Below are elastic constant C13 and elastic constant C11 of 11 crystals of space group R3m that contain nitrogen. All values come from PBEsol calculations in VASP.

| crystal | C13 (GPa) | C11 (GPa) |
|---|---|---|
| CsNO3 | 10.9 | 29 |
| In4AsP2N | 44.9 | 113 |
| YAlN2 | 88.6 | 206 |
| ZrHf2CN | 97.5 | 316 |
| YScIn2N4 | 97.0 | 349 |
| ZrSi3GeSnN8 | 119.2 | 423 |
| HfSiGe4N8 | 127.8 | 425 |
| Sc2AlGaN4 | 96.2 | 448 |
| VWN | 243.0 | 458 |
| Si3GeSn2N8 | 98.7 | 463 |
| TiNb3CN3 | 221.1 | 525 |

The elastic constant C11 is highest for TiNb3CN3, at 525 GPa, and lowest for CsNO3, at 29 GPa. The elastic constant C13 and the elastic constant C11 largely follow each other: a higher elastic constant C13 usually comes with a higher elastic constant C11.

The trend does not hold for ZrHf2CN and Sc2AlGaN4. With 97.5 GPa against 96.2 GPa, the elastic constant C13 of ZrHf2CN is higher, while its elastic constant C11, 316 GPa against 448 GPa, is lower. A further deviation concerns HfSiGe4N8 and Si3GeSn2N8. Although HfSiGe4N8 has the higher elastic constant C13 (127.8 GPa, compared with 98.7 GPa for Si3GeSn2N8), its elastic constant C11 is lower, at 425 GPa compared with 463 GPa for Si3GeSn2N8.